# Crystals that contain arsenic compared by density and formation energy

Below are calculated values of density and formation energy for 12 crystals that contain arsenic. The calculations used PBE+D3 in CP2K. Mean atomic masses are taken from the formulas.

\begin{tabular}{lrrrr}
\hline
crystal & structure & density (g/cm³) & formation energy (eV/atom) & mean atomic mass (u) \\
\hline
Hg3AsP & P-6m2 & 8.94 & 0.28 & 142 \\
Cu3AsP & P-6m2 & 5.70 & 0.22 & 59 \\
In4SbAs3 & P-43m & 5.42 & -0.21 & 101 \\
In4Sb2AsP & Pm & 5.31 & -0.17 & 101 \\
Al2In3BiAs4 & R3m & 5.29 & -0.20 & 91 \\
In4As3P & R3m & 5.23 & -0.25 & 89 \\
LaAs & P6\_3/mmc & 4.99 & -1.32 & 107 \\
LaAs & zinc blende & 4.54 & -1.05 & 107 \\
SrPbAsI & Pmm2 & 4.45 & -0.73 & 124 \\
AlInAsP & P3m1 & 4.19 & -0.36 & 62 \\
AlAs & zinc blende & 3.65 & -0.48 & 51 \\
Al3AsP2 & Cm & 2.81 & -0.60 & 36 \\
\hline
\end{tabular}

The density and the formation energy tend to rise together. Some crystals do not follow this. LaAs (P6_3/mmc) has a higher density than AlAs, at 4.99 g/cm³ against 3.65 g/cm³. Yet its formation energy is lower, at -1.32 eV/atom against -0.48 eV/atom. Likewise, LaAs (zinc blende) has a higher density than AlInAsP, at 4.54 g/cm³ compared with 4.19 g/cm³. Its formation energy of -1.05 eV/atom is nevertheless lower than the -0.36 eV/atom of AlInAsP. The mean density is 3.99 g/cm³ for the 4 crystals that contain aluminium. It is 5.57 g/cm³ for the remaining ones.